### The electron affinity and minimum direct gap of sheets that contain hafnium

For 13 sheets that contain hafnium we have calculated the electron affinity and minimum direct gap with rev-vdW-DF2, using CP2K 2026.2, and the results are collected in the following table. The geometries entering these calculations come from a prior relaxation with PBE+D3(BJ).

\begin{tabular}{lrrr}
\hline
crystal & form & electron affinity (eV) & minimum direct gap (eV) \\
\hline
ZrHfSe4 & single layer & 5.289 & 0.438 \\
ZrHf2Se6 & single layer & 5.257 & 0.575 \\
ZrHf2Se4S2 & 2 layers & 5.369 & 0.588 \\
Hf3TiS8 & single layer & 5.771 & 0.639 \\
Hf3Se5S & 2 layers & 5.161 & 0.788 \\
ZrHf2Se2S4 & single layer & 5.288 & 0.928 \\
ZrHf2Ti2S10 & single layer & 5.779 & 0.956 \\
ZrHfS4 & 2 layers & 5.515 & 1.055 \\
Zr2HfS6 & single layer & 5.565 & 1.247 \\
HfSe2 & 4 layers & 5.210 & 1.415 \\
ZrHfSn2S8 & 2 layers & 5.603 & 1.498 \\
HfS2 & 3 layers & 5.376 & 1.944 \\
ZrHfN2Cl2 & single layer & 4.784 & 2.336 \\
\hline
\end{tabular}

Of the crystals in the table, ZrHfN2Cl2 has the largest minimum direct gap, 2.336 eV, and ZrHfSe4 the smallest, 0.438 eV. Comparing the minimum direct gap with the electron affinity, we find no clear pattern connecting the two for these crystals. If we separate out the 6 crystals that contain selenium, their mean minimum direct gap comes to 0.789 eV, compared with 1.382 eV for the others.